The following table holds minimum optical phonon frequency, bulk modulus, density and Poisson's ratio of 12 crystals that contain cadmium, as computed with PET-OMat-S+D3(BJ) in UPET 0.3.1.

| crystal | min. optical phonon at Γ (cm⁻¹) | bulk modulus (GPa) | density (g/cm³) | Poisson's ratio |
|---|---|---|---|---|
| Cs4CdAsP (R3m) | 35.13 | 13.0 | 3.88 | 0.29 |
| CdPbI4 (P3m1) | 15.66 | 14.6 | 5.97 | 0.29 |
| CaCdI4 (P2/m) | 40.75 | 14.8 | 4.88 | 0.28 |
| Cd3Br4Cl2 (P-1) | 40.17 | 19.0 | 4.79 | 0.30 |
| Na2CdSe2 (Ibam) | 49.85 | 26.9 | 4.16 | 0.31 |
| Mg3Cd3Te4S2 (Pm) | 22.21 | 42.3 | 4.52 | 0.36 |
| Cd2HgTe2S (Imm2) | 16.93 | 44.5 | 6.26 | 0.37 |
| MgCdSn2As4 (I-4) | 39.51 | 51.0 | 5.02 | 0.32 |
| MgCd4TeS4 (I-4m2) | 25.70 | 54.1 | 4.62 | 0.38 |
| MgCdSn2P4 (I-4) | 65.45 | 61.0 | 4.15 | 0.30 |
| MgZn2Cd3S6 (P3m1) | 27.49 | 62.6 | 4.17 | 0.35 |
| ZnCdO2 (P3m1) | 66.99 | 109.6 | 6.10 | 0.39 |

ZnCdO2 has the highest Poisson's ratio in the table, at 0.39, and CaCdI4 the lowest, at 0.28. We see a general tendency for a higher bulk modulus to go with a higher Poisson's ratio.

MgCdSn2P4 and Mg3Cd3Te4S2 do not fit the tendency. With the higher bulk modulus (61.0 GPa against 42.3 GPa), MgCdSn2P4 still has the lower Poisson's ratio (0.30 against 0.36). One more counterexample comes from MgZn2Cd3S6 and Cd2HgTe2S. For bulk modulus, we get 62.6 GPa for MgZn2Cd3S6 and 44.5 GPa for Cd2HgTe2S. For Poisson's ratio, we get 0.35 for MgZn2Cd3S6 and 0.37 for Cd2HgTe2S. So MgZn2Cd3S6 has the higher bulk modulus but the lower Poisson's ratio. Averaged over the 3 crystals that contain tellurium, the Poisson's ratio is 0.37, against 0.31 for the rest.